The table lists the maximum gap near the Fermi level and maximum atomic spin moment of 14 point defects in crystals that contain oxygen, calculated with PBEsol in Quantum ESPRESSO 7.5.

| crystal | crystal structure | defect | max. gap near the Fermi level (eV) | max. spin moment of an atom (μB) |
|---|---|---|---|---|
| MgTi2CdO6 | R3 | Ta-doped, cell of 40 atoms | 3.2 | 0.093 |
| LiBO2 | I-42d | 25% Zn | 5.2 | 0.117 |
| CaSiO3 | P-1 | Ga-doped, cell of 30 atoms | 4.6 | 0.143 |
| Mg2SiSnO6 | R3 | Mg-on-Sn antisite, cell of 40 atoms | 3.5 | 0.189 |
| SiGeO4 | C222_1 | Sb-doped, cell of 24 atoms | 2.3 | 0.197 |
| Ga3InO6 | R3 | F interstitial, cell of 41 atoms | 1.9 | 0.207 |
| Li2TiO3 | C2/c | Li-on-Ti antisite, cell of 36 atoms | 2.5 | 0.396 |
| Ga2O3 | C2/m | 25% Hg | 1.0 | 0.421 |
| Hf2SiGeO8 | I-4m2 | 12.5% N | 3.2 | 0.507 |
| BaSrTi2O6 | I4mm | 16.7% N | 0.5 | 0.577 |
| HfO2 | P2_12_12 | 12.5% N | 2.1 | 0.602 |
| ZnAl2O4 | Cmcm | Cu-doped, cell of 42 atoms | 2.3 | 0.605 |
| MgTiO3 | R-3 | Cu-doped, cell of 40 atoms | 2.1 | 0.613 |
| K2TaNbO6 | P4/mmm | O interstitial, cell of 31 atoms | 0.4 | 1.265 |

In most cases, the crystal with the larger maximum gap near the Fermi level has the smaller maximum atomic spin moment. Counterexample: Cu-doped ZnAl2O4 and Ga2O3 with 25% Hg. Maximum gap near the Fermi level: 2.3 eV and 1.0 eV. Maximum atomic spin moment: 0.605 μB and 0.421 μB. So Cu-doped ZnAl2O4 has the larger maximum gap near the Fermi level and yet the larger maximum atomic spin moment.

A further counterexample is Hf2SiGeO8 with 12.5% N compared with Sb-doped SiGeO4. Its maximum gap near the Fermi level is larger (3.2 eV against 2.3 eV), and its maximum atomic spin moment is nevertheless larger (0.507 μB against 0.197 μB). Mean maximum gap near the Fermi level: 3.4 eV for the 4 crystals that contain silicon, 2.1 eV for the rest. The maximum gap near the Fermi level is largest for LiBO2 with 25% Zn (5.2 eV) and smallest for the O interstitial in K2TaNbO6 (0.4 eV).